Computed basal-plane Drude plasma energy, mean nearest-neighbour distance and basal-plane product of resistivity and mean free path for a set of crystals that contain indium

Listed: basal-plane Drude plasma energy, mean nearest-neighbour distance and basal-plane product of resistivity and mean free path of 6 crystals that contain indium. All values were calculated with r2SCAN in the unnamed plane-wave code.

```
crystal,structure,basal-plane Drude plasma energy (eV),mean nearest-neighbour distance (Å),basal-plane product of resistivity and mean free path (×10⁻¹⁶ Ω m²)
AlInSbN,R3m,3.1,2.156,33.145
InCuPd2,P4/mmm,4.4,2.747,21.780
In2Ir,P4/mmm,4.9,2.795,17.396
Hf2InC,R3m,4.8,2.481,16.131
In3Pd2,P-3m1,6.2,2.756,13.293
InAgAu2,I-4m2,8.0,2.908,10.135
```

Crystals with a larger mean nearest-neighbour distance mostly have a higher basal-plane Drude plasma energy as well. InCuPd2 and Hf2InC run against this. InCuPd2 has the larger mean nearest-neighbour distance (2.747 Å against 2.481 Å), but its basal-plane Drude plasma energy, 4.4 eV, is lower than the 4.8 eV of Hf2InC. Mean nearest-neighbour distance: maximum for InAgAu2 (2.908 Å), minimum for AlInSbN (2.156 Å).